The following table contains the minimum direct gaps of 19 crystals of space group Cm. None of the values are measured. They were obtained from calculations with r2SCAN in VASP. The atomic positions and cell shapes were optimized in advance with another method, PBEsol. Unlike the other columns, the mean atomic mass is not calculated but is fixed by the chemical formula.

\begin{tabular}{lrr}
\hline
crystal & mean atomic mass (u) & minimum direct gap (eV) \\
\hline
NaLaZr2O6 & 44.03 & 4.3 \\
Sc2Al3BN6 & 22.14 & 3.5 \\
Sc2GaInO6 & 37.04 & 3.4 \\
Al4GaP5 & 33.25 & 2.4 \\
Al5GaAs6 & 54.51 & 1.9 \\
Al3In3As2P4 & 58.26 & 1.9 \\
Sc4Al3N7 & 25.63 & 1.7 \\
Mg2GeS2O2 & 31.05 & 1.6 \\
Mg2CdHgTe4 & 109.00 & 1.5 \\
ZnCd3Te4 & 114.13 & 1.4 \\
Y3Sc2Al3N8 & 34.35 & 1.3 \\
InB2PN2 & 32.57 & 1.1 \\
ScIn3N4 & 55.68 & 1.1 \\
Al6Sb3AsP2 & 55.34 & 0.9 \\
HfTa2PbSe8 & 114.95 & 0.8 \\
Cd3HgTe4 & 131.03 & 0.7 \\
SiGe3 & 61.49 & 0.7 \\
BiSb3Te4Se2 & 124.26 & 0.2 \\
Bi2Sb2Te3S3 & 114.05 & 0.2 \\
\hline
\end{tabular}

In general, the mean atomic mass is lower where the minimum direct gap is larger, with some exceptions. Not every pair follows this rule. With 1.9 eV against 1.1 eV, Al3In3As2P4 has a larger minimum direct gap than InB2PN2, but its mean atomic mass is higher: 58.26 u compared with 32.57 u. Of the crystals listed, 3 contain oxygen. Their mean minimum direct gap is 3.1 eV, while the mean for all others is 1.3 eV.

A calculation of this kind does not reveal whether a crystal can be made. Some of the crystals considered here exist only on paper.